Elastic constant C44 and elastic constant C11 for crystals of space group P4/mmm

This page collects calculated elastic constant C44 and elastic constant C11 for 11 crystals of space group P4/mmm. The calculations used PET-OMAD-S as implemented in UPET 0.3.1. Unlike the other columns, the mean atomic mass needs no calculation and follows from the formula.

```
crystal,mean atomic mass (u),C44 (GPa),C11 (GPa)
Al7Si,27.12,35.7,124.1
RbN3,31.87,0.8,29.8
Sc6CdB2Sb,52.55,44.7,178.4
Ca2CdSnS4,54.94,20.6,136.7
MgZnSe2,61.91,35.7,122.0
TiAl2Ru3,67.51,98.1,336.4
Ta2Al5Ag,75.58,78.2,209.1
Cd2SeS,83.96,26.8,114.6
TiRu6W,104.77,158.3,397.4
TiTaMo2,105.18,21.2,258.2
NaBi,115.98,11.4,77.7
```

Of all entries, TiRu6W reaches the highest elastic constant C44 with 158.3 GPa, while RbN3 stays at 0.8 GPa, the lowest value listed. There is a general tendency for the elastic constant C11 to be higher in crystals where the elastic constant C44 is higher. Compare Al7Si and TiTaMo2: the elastic constant C44 of Al7Si is higher (35.7 GPa against 21.2 GPa), while its elastic constant C11 of 124.1 GPa is lower than the 258.2 GPa of TiTaMo2.